Point defects in crystals that contain silicon: outward shift of the neighbours, maximum gap near the Fermi level and defect formation energy

The table lists the outward shift of the neighbours, maximum gap near the Fermi level and defect formation energy of 6 point defects in crystals that contain silicon, calculated with r2SCAN in the unnamed code.

<table>
<tr><th>crystal</th><th>crystal structure</th><th>defect</th><th>mean outward shift of neighbours (Å)</th><th>max. gap near the Fermi level (eV)</th><th>defect formation energy (eV)</th></tr>
<tr><td>SiGeO4</td><td>C222_1</td><td>Ge-on-Si antisite, cell of 24 atoms</td><td>0.119</td><td>4.855</td><td>3.768</td></tr>
<tr><td>GaCuSiSe4</td><td>I-4</td><td>Cu vacancy, cell of 34 atoms</td><td>-0.112</td><td>2.135</td><td>0.929</td></tr>
<tr><td>SiGe2Sn</td><td>P-4m2</td><td>Ge-on-Sn antisite, cell of 32 atoms</td><td>-0.131</td><td>0.304</td><td>-0.139</td></tr>
<tr><td>SiO2</td><td>C2</td><td>O vacancy (site 8 of 8), cell of 23 atoms</td><td>-0.154</td><td>5.441</td><td>5.959</td></tr>
<tr><td>TiSi2O6</td><td>C222</td><td>Si-on-Ti antisite, cell of 36 atoms</td><td>-0.172</td><td>4.518</td><td>0.850</td></tr>
<tr><td>SiC</td><td>wurtzite</td><td>C-on-Si antisite, cell of 48 atoms</td><td>-0.203</td><td>2.658</td><td>3.127</td></tr>
</table>

Of all crystals listed, the O vacancy in SiO2 has the highest defect formation energy (5.959 eV), while the Ge-on-Sn antisite in SiGe2Sn has the lowest defect formation energy (-0.139 eV). There is a tendency for the maximum gap near the Fermi level to be larger where the defect formation energy is higher. A departure from this pattern appears for the Cu vacancy in GaCuSiSe4 and the Si-on-Ti antisite in TiSi2O6. The defect formation energy is higher for the Cu vacancy in GaCuSiSe4 (0.929 eV) than for the Si-on-Ti antisite in TiSi2O6 (0.850 eV), yet the maximum gap near the Fermi level is smaller for the Cu vacancy in GaCuSiSe4 (2.135 eV) than for the Si-on-Ti antisite in TiSi2O6 (4.518 eV). The 3 crystals that contain oxygen have a mean defect formation energy of 3.526 eV, compared with 1.306 eV for the others.

The defects considered are neutral. Defect energies are given for atoms exchanged with the pure elements.